We worked through 8 crystals of space group Pmm2 that contain ruthenium in CP2K, computing the density, density of states near the Fermi level and lattice parameter b of each with PBEsol, and the results went into the table below.

```
crystal     density (g/cm³)  DOS within 0.2 eV of the Fermi level (states/eV per atom)  b (Å)
Ru2AsTe                9.27                                                      0.534   3.66
PtRuW2                18.58                                                      0.747   4.45
CoRu3                 11.90                                                      0.987   4.15
Ru2AsS                 8.47                                                      0.550   3.56
TiNi3Ru3W             11.60                                                      0.920   3.72
RhRu3                 12.55                                                      0.924   4.27
Al4Ni2IrRu             8.50                                                      0.438   4.12
Ru2AsSe                8.95                                                      0.645   3.36
```

For lattice parameter b, the range ran from 3.36 Å for Ru2AsSe up to 4.45 Å for PtRuW2. There was a rough trend: a larger lattice parameter b tended to come with a higher density. Take Al4Ni2IrRu and Ru2AsTe. Al4Ni2IrRu had a larger lattice parameter b (4.12 Å vs. 3.66 Å) but a lower density (8.50 g/cm³ vs. 9.27 g/cm³), which went against the trend. Down the group, Ru2AsS 3.56 Å, Ru2AsSe 3.36 Å, Ru2AsTe 3.66 Å, the lattice parameter b went up at some steps and down at others. When we split the table, the 3 crystals that contain arsenic averaged a lattice parameter b of 3.53 Å and the rest one of 4.14 Å.